Below are 6 crystals that contain silicon. Their minimum optical phonon frequency, maximum zone-centre phonon frequency without LO shift, mean nearest-neighbour distance and formation energy were computed at the MACE-MPA-0 level with MACE 0.3.16.

```
crystal              min. optical phonon at Γ (cm⁻¹)  max. phonon at Γ, no LO shift (cm⁻¹)  mean nearest-neighbour distance (Å)  formation energy (eV/atom)
ZrZn2SiO6 (R3)                                    65                                740.44                                1.883                      −2.418
Nb3Co2Ni2Si5 (Pmm2)                               63                                307.27                                2.392                      −0.314
Sr2SiO4 (I4/mmm)                                 141                                578.85                                2.056                      −2.950
Co2PtIrSi4 (Pm)                                   87                                400.29                                2.326                      −0.622
SiCO4 (P321)                                    −329                               1307.63                                1.484                      −1.788
CoNiSiS4 (Cm)                                     88                                353.29                                2.233                      −0.409
```

- For Nb3Co2Ni2Si5 the mean nearest-neighbour distance is 2.392 Å, the largest value in the table. For SiCO4 it is 1.484 Å, the smallest value.
- Compare any two crystals in the table. In most cases, the one with the higher maximum zone-centre phonon frequency without LO shift has the smaller mean nearest-neighbour distance.
- An exception to the trend: Co2PtIrSi4 has a higher maximum zone-centre phonon frequency without LO shift than CoNiSiS4 (400.29 cm⁻¹ against 353.29 cm⁻¹), but a larger mean nearest-neighbour distance (2.326 Å against 2.233 Å).

Look at the signs of the phonon frequencies in the table. A negative value marks an imaginary frequency. Such a frequency tells us that this form of the structure is not stable.